The data set covers 16 crystals of space group P4_2/mmc. For each of them the elastic constant C11, shear modulus and elastic constant C33 were calculated in the unnamed code with PBEsol, and the results are listed in the table.

```
crystal     C11 (GPa)  shear modulus (GPa)  C33 (GPa)
ReW3              608                  139     608.03
TaW3              561                  113     519.29
TaPtMo2           519                   98     485.40
NbPtMo2           499                   96     467.90
AlWMo2            478                  137     498.89
BaSrHfTiO6        321                  110     340.20
BaSrHfSnO6        293                   99     319.00
BaSrHfPbO6        252                   81     289.45
CuO               221                   24     371.77
PtSe              165                   23     268.57
NiSe              145                   12     176.20
LiCuS             128                   39     121.98
SrAgAs            119                   12      46.40
PdSe              113                   12     192.53
LiPbN             107                   11     118.80
LiPbP              70                    9      49.22
```

The shear moduli and elastic constants C11 in the table broadly rise together, so that a crystal with a higher shear modulus usually also has a higher elastic constant C11. An example that runs the other way is AlWMo2, whose shear modulus of 137 GPa is higher than the 98 GPa of TaPtMo2, while its elastic constant C11, 478 GPa, is lower than the 519 GPa found for TaPtMo2. Another case of this kind involves BaSrHfTiO6 and NbPtMo2. With 110 GPa, the shear modulus of BaSrHfTiO6 is higher than the 96 GPa found for NbPtMo2, and yet the elastic constant C11 of BaSrHfTiO6 (321 GPa) is lower than that of NbPtMo2 (499 GPa). The mean shear modulus is 130 GPa among the 3 crystals that contain tungsten and 48 GPa among the rest. Of all entries, ReW3 has the highest shear modulus, at 139 GPa, while LiPbP has the lowest shear modulus, at 9 GPa. With shear moduli of 98 GPa and 99 GPa, TaPtMo2 and BaSrHfSnO6 are almost alike in this respect, yet their elastic constants C11 differ clearly, at 519 GPa and 293 GPa.